**Calculated electronic permittivity, effective hole mass and bulk modulus for crystals that contain indium**

For 17 crystals that contain indium, the table gives the electronic permittivity, effective hole mass and bulk modulus as calculated with PBEsol in VASP.

| crystal | electronic relative permittivity | hole mass (mₑ) | bulk modulus (GPa) |
|---|---|---|---|
| AlInB3N5 (Cm) | 5.7 | 0.9 | 262 |
| YScAlInN4 (Cm) | 8.9 | 0.4 | 191 |
| GaInO3 (R3c) | 4.8 | 1.5 | 175 |
| Lu2GaInO6 (R3) | 4.6 | 1.9 | 170 |
| YInN2 (I4_1/amd) | 9.4 | 0.6 | 169 |
| InAlN2 (Cm) | 6.1 | 0.4 | 165 |
| Sc2AlInN4 (P3m1) | 6.5 | 0.6 | 148 |
| AlGaIn2O6 (Cm) | 4.4 | 2.6 | 125 |
| Al2Ga2InP5 (Imm2) | 9.7 | 0.3 | 82 |
| AlGaInP3 (Imm2) | 10.0 | 0.2 | 79 |
| Al3In2P5 (Imm2) | 9.3 | 0.3 | 78 |
| Al2GaIn2P5 (Cm) | 9.8 | 0.2 | 78 |
| ScAl2InSe6 (R3) | 10.9 | 0.8 | 73 |
| Na3Sc2InS6 (C2/m) | 6.3 | 0.5 | 54 |
| In2SiF6 (Fm-3m) | 3.0 | 1.8 | 25 |
| In2S3 (Cc) | 6.2 | 0.6 | 23 |
| RbInTe2 (I4/mcm) | 7.5 | 0.7 | 18 |

In most cases, a crystal with a larger effective hole mass has a lower electronic permittivity. ScAl2InSe6 goes against this tendency. Its effective hole mass is larger than that of InAlN2 (0.8 mₑ against 0.4 mₑ), yet its electronic permittivity, 10.9, is higher than the 6.1 of InAlN2. The electronic permittivity ranges from 3.0 for In2SiF6 to 10.9 for ScAl2InSe6.